**Computed volume per atom and density of selected crystals that contain chromium**

The table below lists the volume per atom and density of 11 crystals that contain chromium, calculated with PBE in VASP. The mean atomic mass is taken from the formula of each crystal, not from the calculations.

| crystal | mean atomic mass (u) | volume per atom (Å³) | density (g/cm³) |
|---|---|---|---|
| CrPtSe3 (cubic perovskite) | 96.8 | 24.66 | 6.5 |
| Cr3Cd (Cu3Au type) | 67.1 | 13.60 | 8.2 |
| CrC2 (P6_3/mmc) | 25.3 | 7.20 | 5.8 |
| Cr2Ni (P6/mmm) | 54.2 | 11.35 | 7.9 |
| CrB3 (I4/mmm) | 21.1 | 7.10 | 4.9 |
| CrRu3 (Cu3Au type) | 88.8 | 13.39 | 11.0 |
| BaCr (CsCl type) | 94.7 | 36.33 | 4.3 |
| MnCrSe3 (cubic perovskite) | 68.8 | 21.57 | 5.3 |
| CrF2 (CdI2 type) | 30.0 | 15.27 | 3.3 |
| CrF (CsCl type) | 35.5 | 13.71 | 4.3 |
| Cr3As2 (R-3m) | 61.2 | 21.03 | 4.8 |

Crystals with a higher mean atomic mass mostly also have a larger volume per atom. Not every pair follows the pattern. For CrRu3 and CrF2, the mean atomic masses are 88.8 u and 30.0 u, so CrRu3 has the higher mean atomic mass, yet the volumes per atom are 13.39 Å³ and 15.27 Å³, and the volume per atom of CrRu3 is the smaller one. Among these crystals, BaCr has the largest volume per atom, at 36.33 Å³, and CrB3 the smallest, at 7.10 Å³.